**Table of maximum zone-centre phonon frequency without LO shift and lattice parameter a for crystals of space group I-42m**

The values in the table are computed ones: the maximum zone-centre phonon frequency without LO shift and lattice parameter a of 13 crystals of space group I-42m, from MACE-MPA-0+D3(BJ) runs in MACE.

```
crystal     max. phonon at Γ, no LO shift (cm⁻¹)  a (Å)
SrTiAl2O6                                 787.20  5.223
CaZrAl2O6                                 794.79  5.160
CdAg2SiTe4                                326.16  6.345
Au2HgSiTe4                                295.28  6.367
NaHf2BiO6                                 802.30  5.657
KLaHf2O6                                  768.67  5.709
LaTiAl2O6                                 786.93  5.198
AlCd2AgTe4                                287.42  6.498
LuYGa2O6                                  763.17  5.352
SrHfAl2O6                                 765.80  5.211
Cu2HgGeS4                                 350.84  5.510
AlCd2AuTe4                                283.30  6.440
AlCd2CuTe4                                283.90  6.277
```

There is a tendency in the table: a larger lattice parameter a mostly comes with a lower maximum zone-centre phonon frequency without LO shift. An example that breaks the trend is NaHf2BiO6, which has a larger lattice parameter a than SrHfAl2O6 (5.657 Å and 5.211 Å) but a maximum zone-centre phonon frequency without LO shift that is higher (802.30 cm⁻¹ and 765.80 cm⁻¹).

NaHf2BiO6 has the highest maximum zone-centre phonon frequency without LO shift in the table, at 802.30 cm⁻¹, and AlCd2AuTe4 has the lowest maximum zone-centre phonon frequency without LO shift, at 283.30 cm⁻¹. The series AlCd2CuTe4 283.90 cm⁻¹, AlCd2AgTe4 287.42 cm⁻¹, AlCd2AuTe4 283.30 cm⁻¹ replaces one element by the one below it in its group, yet the maximum zone-centre phonon frequency without LO shift goes up at some steps and down at others. For the 7 crystals that contain oxygen, the maximum zone-centre phonon frequency without LO shift averages 781.27 cm⁻¹, compared with 304.48 cm⁻¹ for all the others.